This table holds maximum atomic spin moment and gap between filled and empty levels for 7 gold-doped crystals. The values come from HSE06 calculations run in VASP. The crystal structures had been relaxed with PBEsol before these calculations.

| crystal | crystal structure | defect | max. spin moment of an atom (μB) | gap between filled and empty levels (eV) |
|---|---|---|---|---|
| Mg2ZnO3 | P-3m1 | Au-doped, cell of 24 atoms | 0.532 | 1.87 |
| BaNiO3 | P6_3mc | Au-doped, cell of 30 atoms | 0.804 | 1.26 |
| NiCO3 | R-3c | Au-doped, cell of 40 atoms | 1.743 | 1.49 |
| NiO | R-3m | Au-doped, cell of 28 atoms | 1.651 | 0.00 |
| Cs2PtC2 | P-3m1 | Au-doped, cell of 30 atoms | 0.039 | 0.00 |
| Al2CoO4 | spinel | Au-doped, cell of 28 atoms | 2.691 | 0.00 |
| PtI2 | P-1 | Au-doped, cell of 36 atoms | 0.192 | 0.53 |

The maximum atomic spin moments do not follow the gaps between filled and empty levels in any recognisable pattern.